**A table of bulk modulus and volume per atom for crystals of space group Im-3m**

The table lists the bulk modulus and volume per atom of 12 crystals of space group Im-3m. All values were calculated with PBEsol in VASP.

```
crystal   bulk modulus (GPa)  volume per atom (Å³)
Al4NiRu3                 209                12.845
AlGa3Ir4                 247                13.686
Sc4AgRh3                 137                16.904
Al4NiRh3                 201                12.875
TeSe3                     75                23.950
Al4Ni3Pt                 179                12.496
Sc3Al4Ni                  90                17.265
Cs4I3Cl                   13                43.511
Sc4Cu3Ru                 112                16.357
Li3Mg5                    29                20.607
ZnAl3Rh4                 212                13.108
Al4RhIr3                 240                13.319
```

The volume per atom is largest for Cs4I3Cl, at 43.511 Å³, and smallest for Al4Ni3Pt, at 12.496 Å³. Crystals with a higher bulk modulus tend to have a smaller volume per atom. An exception is AlGa3Ir4. Its bulk modulus of 247 GPa is higher than the 179 GPa of Al4Ni3Pt. Its volume per atom of 13.686 Å³ is larger than the 12.496 Å³ of Al4Ni3Pt. The 7 crystals that contain aluminium have a mean volume per atom of 13.656 Å³. The others have a mean of 24.266 Å³.